## Crystals that contain cadmium and their computed minimum direct gaps

For 9 crystals that contain cadmium, we calculated minimum direct gaps with TASK as implemented in VASP 6.6.1, and the results are collected below. The crystal structures had been relaxed beforehand, using HSE06. The mean atomic mass in the table is not a calculated result: it follows directly from the chemical formula.

```json
[
  {"crystal": "Cd4HgTe4Se (R3m)", "mean atomic mass (u)": 123.96, "minimum direct gap (eV)": 0.928},
  {"crystal": "Cd3Hg2SeS4 (I-4m2)", "mean atomic mass (u)": 94.56, "minimum direct gap (eV)": 1.155},
  {"crystal": "Cd6SeS5 (P-62m)", "mean atomic mass (u)": 76.14, "minimum direct gap (eV)": 1.903},
  {"crystal": "CdTe (zinc blende)", "mean atomic mass (u)": 120.00, "minimum direct gap (eV)": 1.904},
  {"crystal": "Sr3CdO4 (Pm-3m)", "mean atomic mass (u)": 54.91, "minimum direct gap (eV)": 1.923},
  {"crystal": "BeCdSi2As4 (I-4)", "mean atomic mass (u)": 59.66, "minimum direct gap (eV)": 2.031},
  {"crystal": "CdP2 (Pna2_1)", "mean atomic mass (u)": 58.12, "minimum direct gap (eV)": 2.430},
  {"crystal": "AlCdAsSe (R3m)", "mean atomic mass (u)": 73.32, "minimum direct gap (eV)": 2.553},
  {"crystal": "Mg2CdSe3 (Cc)", "mean atomic mass (u)": 66.32, "minimum direct gap (eV)": 3.703}
]
```

There is a clear tendency in the table for a larger minimum direct gap to come with a lower mean atomic mass. The tendency does not hold for AlCdAsSe and Sr3CdO4. The minimum direct gap is 2.553 eV for AlCdAsSe and 1.923 eV for Sr3CdO4, while the mean atomic mass is 73.32 u and 54.91 u respectively, so the mean atomic mass of AlCdAsSe is higher. For Cd6SeS5 the minimum direct gap is 1.903 eV, for CdTe it is 1.904 eV, which is nearly the same. The mean atomic mass, however, is 76.14 u for Cd6SeS5 and 120.00 u for CdTe.